### Band gaps of crystals that contain aluminium

The table lists the band gaps of 6 crystals that contain aluminium, calculated with WC in SIESTA. Relaxation of the structures was done earlier with PBE, not with the method used here. Mean atomic masses come from the formulas, not from the calculations.

| crystal | structure | band gap (eV) | mean atomic mass (u) |
|---|---|---|---|
| AlCu | P4/mmm | 0.000 | 45.26 |
| AlBSbAs | R3m | 0.000 | 58.62 |
| Al4CuPt | P4/mmm | 0.000 | 61.09 |
| Sc3AlN4 | C2/m | 0.246 | 27.23 |
| ScAlInN3 | Imm2 | 1.755 | 38.13 |
| AlGaS3 | Cc | 2.071 | 38.58 |

Where the mean atomic mass is higher, the band gap is usually smaller. AlGaS3 goes against this: its mean atomic mass is higher than that of Sc3AlN4 (38.58 u against 27.23 u), yet its band gap is larger (2.071 eV against 0.246 eV).